We consider 14 crystals of two elements. Their volume per atom and density were calculated with VASP at the PBE+MBD level and are listed below. Of the quantities listed, only the mean atomic mass is obtained from the formula rather than from the calculations.

```
crystal    structure  mean atomic mass (u)  volume per atom (Å³)  density (g/cm³)
BN       zinc blende                  12.4                   5.8             3.52
CoO          WC type                  37.5                   9.1             6.86
SiC           P6_3mc                  20.0                  10.3             3.23
MgS        rock salt                  28.2                  16.9             2.77
PtS2       CdI2 type                  86.4                  18.6             7.70
ZnS      zinc blende                  48.7                  19.7             4.11
ZnS         wurtzite                  48.7                  19.7             4.10
BeTe     zinc blende                  68.3                  22.1             5.12
Mg3Sb2         P-3m1                  63.3                  25.2             4.17
HgS      zinc blende                 116.3                  26.4             7.33
AlCl       rock salt                  31.2                  26.8             1.93
WCl6             R-3                  56.6                  27.1             3.47
InAs     zinc blende                  94.9                  28.8             5.48
HgTe     zinc blende                 164.1                  35.9             7.60
```

On the whole, the crystals with the higher mean atomic mass are also those with the higher density. Not every pair follows this pattern. For Mg3Sb2 the mean atomic mass is 63.3 u and for CoO it is 37.5 u, so Mg3Sb2 has the higher mean atomic mass, yet the density of Mg3Sb2, 4.17 g/cm³, is lower than the 6.86 g/cm³ of CoO. Mg3Sb2 has heavier atoms than CoO, yet it is less dense. The reason is that each atom occupies more volume, at 25.2 Å³ against 9.1 Å³. The highest density is found for PtS2 and the lowest for AlCl.